This table covers 11 point defects in crystals that contain oxygen. For each, it gives the maximum gap near the Fermi level and maximum shift of a host atom. We calculated them with PBE+D3(BJ) in CP2K.

| crystal | crystal structure | defect | max. gap near the Fermi level (eV) | max. shift of a host atom (Å) |
|---|---|---|---|---|
| In2CdO4 | spinel | Cd vacancy, cell of 27 atoms | 0.697 | 0.12 |
| SiO2 | Pbcn | O vacancy, cell of 23 atoms | 3.106 | 0.09 |
| Mg2ZnCdO4 | P4/mmm | Mg vacancy, cell of 31 atoms | 0.748 | 0.19 |
| Cd2P2O7 | C2/m | O vacancy (site 1 of 3), cell of 32 atoms | 2.539 | 0.32 |
| MgZn2O3 | P-3m1 | Zn vacancy, +3% biaxial strain in the (0001) plane, cell of 23 atoms | 1.750 | 0.15 |
| RbKSn2O3 | R-3m | Rb vacancy, +1% biaxial strain in the (0001) plane, cell of 27 atoms | 1.316 | 0.15 |
| Si2GeSnO8 | Cmmm | O vacancy (next to 1 Ge and 2 Si), cell of 23 atoms | 2.695 | 0.76 |
| SiGeO4 | I4_1md | Si-on-Ge antisite, cell of 48 atoms | 2.697 | 0.09 |
| SiGe3O8 | C2 | Ge interstitial, cell of 25 atoms | 2.436 | 1.67 |
| Bi2SO2 | P-3m1 | Bi interstitial, cell of 31 atoms | 0.225 | 2.75 |
| LiHO | – | Li vacancy, sheet, cell of 23 atoms | 3.665 | 1.41 |

The maximum gap near the Fermi level and the maximum shift of a host atom show no clear relation in this table.